**Calculated maximum zone-centre phonon frequency without LO shift, minimum direct gap, volume per atom and electronic permittivity for crystals that contain magnesium**

For 9 crystals that contain magnesium, r2SCAN calculations in the unnamed code yield the maximum zone-centre phonon frequency without LO shift, minimum direct gap, volume per atom and electronic permittivity shown in the table.

```
crystal,structure,"max. phonon at Γ, no LO shift (cm⁻¹)",minimum direct gap (eV),volume per atom (Å³),electronic relative permittivity
MgO,P6_3/mmc,554.3,4.1,11.0,2.8
MgCl2,rutile,315.2,5.5,21.9,2.9
Mg2SiGeO6,R3,755.5,5.8,9.2,3.2
MgBr2,rutile,278.1,4.0,26.8,3.3
LiMg2GaS4,I-42m,356.3,3.9,21.5,4.1
MgZrTiO5,Cmc2_1,755.2,3.8,12.4,4.2
MgTe,wurtzite,266.7,3.2,33.8,4.9
Mg2AlAgSe4,I-42m,356.6,2.5,25.5,5.0
NaMgAs,P4/nmm,315.6,1.7,22.9,6.7
```

In general, where the minimum direct gap is larger, the electronic permittivity is lower. The trend fails for Mg2SiGeO6 against MgO: Mg2SiGeO6 leads in minimum direct gap (5.8 eV against 4.1 eV), but its electronic permittivity is higher (3.2 against 2.8).